**Films that contain phosphorus: band gap, ionisation energy and electron affinity**

We calculated the band gap, ionisation energy and electron affinity of 14 films that contain phosphorus. The method was LDA. The program was Quantum ESPRESSO. The results are collected in the table below. The structures used here were not relaxed with the same method. They were relaxed beforehand with PBE.

| crystal | crystal structure | film | band gap (eV) | ionisation energy (eV) | electron affinity (eV) |
|---|---|---|---|---|---|
| GaPO4(100) | I-4 | 10.0 Å | 3.0 | 8.707 | 5.696 |
| Al3PN2(110) | Cmc2_1 | 5.0 Å | 1.9 | 6.053 | 4.203 |
| GaAlP2(11-20) | P3m1 | 9.7 Å | 1.5 | 5.794 | 4.251 |
| AlInAsP(11-20) | P3m1 | 10.3 Å | 1.1 | 5.349 | 4.290 |
| GaInAsP(11-20) | R3m | 8.3 Å | 1.0 | 5.309 | 4.259 |
| Al5SbAs3P(11-20) | R3m | 8.2 Å | 0.9 | 5.366 | 4.450 |
| Ge15P2N18(0001) | – | 8 Å, P at the surface | 0.9 | 5.988 | 5.082 |
| AlB2P3(110) | Cmc2_1 | 15.5 Å | 0.9 | 5.213 | 4.342 |
| InP(110) | zinc blende | 12.6 Å | 0.8 | 5.356 | 4.517 |
| In3As2P(11-20) | P3m1 | 8.6 Å | 0.8 | 5.202 | 4.404 |
| Al2GaP2N(100) | I-4m2 | 7.3 Å | 0.8 | 5.183 | 4.416 |
| In2PN(11-20) | P3m1 | 7.8 Å | 0.6 | 5.494 | 4.919 |
| InBP2(11-20) | R3m | 7.4 Å | 0.5 | 5.218 | 4.673 |
| Al4SbAsP2(11-20) | R3m | 10.1 Å | 0.4 | 5.197 | 4.761 |

There is a tendency in the table. Crystals with a higher ionisation energy generally show a larger band gap. It holds for most crystals, but not necessarily for all. Be careful with this trend. For In2PN(11-20), the ionisation energy is 5.494 eV and the band gap is 0.6 eV. For AlB2P3(110), the ionisation energy is 5.213 eV and the band gap is 0.9 eV. Here the higher ionisation energy comes with a band gap that is smaller.